Each row is one of 6 crystals that contain lead. The columns give the shear modulus, minimum optical phonon frequency, Poisson's ratio and band gap. These are calculated values (PBE+D3(BJ), GPAW 26.7.0).

| crystal | structure | shear modulus (GPa) | min. optical phonon at Γ (cm⁻¹) | Poisson's ratio | band gap (eV) |
|---|---|---|---|---|---|
| PbO | P4/nmm | 13 | 81 | 0.31 | 1.2 |
| TiPbCl6 | R3 | 6 | 35 | 0.32 | 2.0 |
| CdPbI4 | P2/m | 8 | 33 | 0.29 | 2.0 |
| SnPbI6 | R3 | 6 | 29 | 0.30 | 0.6 |
| TiPbI6 | R3 | 7 | 28 | 0.25 | 0.8 |
| TiPbBr6 | R3 | 6 | 27 | 0.29 | 1.4 |

PbO has the highest minimum optical phonon frequency in the table, with 81 cm⁻¹. TiPbBr6 has the lowest minimum optical phonon frequency, with 27 cm⁻¹. Compare the minimum optical phonon frequency and Poisson's ratio columns. Mostly, where the minimum optical phonon frequency is higher, the Poisson's ratio is higher too. Not all crystals follow it. PbO has a higher minimum optical phonon frequency than TiPbCl6, 81 cm⁻¹ versus 35 cm⁻¹. Its Poisson's ratio, however, is lower: 0.31 versus 0.32. Going down a group gives this series: TiPbCl6 35 cm⁻¹, TiPbBr6 27 cm⁻¹, TiPbI6 28 cm⁻¹. The minimum optical phonon frequency shows no steady rise or fall. Split the table into two groups. The 3 crystals that contain titanium have a mean minimum optical phonon frequency of 30 cm⁻¹. The rest have a mean of 48 cm⁻¹. Measured band gaps are usually larger than those from PBE+D3(BJ).